Listed are 8 point defects in crystals that contain platinum. For each, change in volume per atom, distance to the site's neighbours and density of states near the Fermi level were calculated with PBEsol, using VASP 6.6.1.

```
crystal   crystal structure                      defect  change in volume (%)  mean distance to neighbours (Å)  DOS within 0.4 eV of the Fermi level (states/eV per atom)
PdPtTe2                Pmmm                      25% Ag                 2.160                            2.717                                                       0.27
Pt8Si3Ge               C2/m                    16.7% Ga                 0.385                            2.515                                                       0.29
Al2NiPt              Pmn2_1                      25% Ga                 3.664                            2.721                                                       0.33
Al4CuPt                I422  Si-doped, cell of 24 atoms                −0.523                            2.958                                                       0.35
Au3Pt            Cu3Au type  Zn-doped, cell of 32 atoms                −0.164                            2.836                                                       0.36
PtBi              NiAs type                    6.25% Sn                −0.767                            2.776                                                       0.46
TiPt8                I4/mmm                    4.17% Ni                −0.945                            2.738                                                       0.86
Ti2VPt              Heusler  Zn-doped, cell of 32 atoms                 0.259                            2.650                                                       1.00
```

Change in volume per atom: maximum 3.664 % for Al2NiPt with 25% Ga, minimum −0.945 % for TiPt8 with 4.17% Ni. The data show a general tendency for density of states near the Fermi level to fall as change in volume per atom rises. Zn-doped Ti2VPt and Si-doped Al4CuPt do not follow this tendency. The change in volume per atom of Zn-doped Ti2VPt is larger (0.259 % vs. −0.523 %), yet its density of states near the Fermi level is higher than that of Si-doped Al4CuPt (1.00 states/eV per atom vs. 0.35 states/eV per atom).